Current results on electron affinity and band gap for films that contain titanium

I have now computed electron affinity and band gap for 10 films that contain titanium with LDA+U, running SIESTA 5.4.2, and the results are collected in the following table. All structures were relaxed beforehand with PBEsol, and I kept them fixed for the calculations reported here.

```
crystal,crystal structure,film,electron affinity (eV),band gap (eV)
Sr2HfTiO6(100),I4/m,5.6 Å,1.4,3.9
Sr2ZrTiO6(100),I4/m,11.2 Å,2.9,3.3
MgTiO3(11-20),R-3,10.1 Å,3.8,3.2
ZrTiO4(100),I-4m2,7.8 Å,3.7,3.2
HfTiO4(001),P2_1,10.2 Å,1.5,2.9
TiO2(001),Pbcn,4.9 Å,4.3,2.7
MgTi2O5(001),Cmcm,10.0 Å,3.6,2.6
TiGeO4(010),Cmmm,12.9 Å,6.3,1.6
TiSiO4(010),Cmmm,9.5 Å,6.8,0.9
Ti2O3(100),Pnma,3.9 Å,4.1,0.5
```

Of the crystals in the table, Sr2HfTiO6(100) has the largest band gap (3.9 eV) and Ti2O3(100) the smallest band gap (0.5 eV). I see a general tendency for a larger electron affinity to go with a smaller band gap. I note an exception in MgTiO3(11-20) compared with MgTi2O5(001): its electron affinity is larger (3.8 eV versus 3.6 eV), while its band gap is larger (3.2 eV versus 2.6 eV).